### Calculated densities of states near the Fermi level for crystals of two elements

The densities of states near the Fermi level given here for 9 crystals of two elements were obtained by calculation, using PBE as implemented in CP2K. The geometries were not relaxed with the method used for the values here, but with PBEsol. The mean atomic mass in the table is not a result of the calculations. It follows directly from the chemical formula.

```
crystal  structure  DOS within 0.2 eV of the Fermi level (states/eV per atom)  mean atomic mass (u)
WC        wurtzite                                                       0.24                    98
Cu3Sn     P6_3/mmc                                                       0.26                    77
AlCu3        Pm-3n                                                       0.26                    54
NiSi          Pnma                                                       0.26                    43
Na3Ag2      P4/mmm                                                       0.29                    57
HfN      rock salt                                                       0.30                    96
HfAl2       I4/mmm                                                       0.45                    77
FePd          C2/m                                                       0.65                    81
Fe2Si     P6_3/mmc                                                       0.86                    47
```

The highest density of states near the Fermi level in the table belongs to Fe2Si, at 0.86 states/eV per atom. The lowest belongs to WC, at 0.24 states/eV per atom. The mean atomic mass does not follow the density of states near the Fermi level in any clear way here.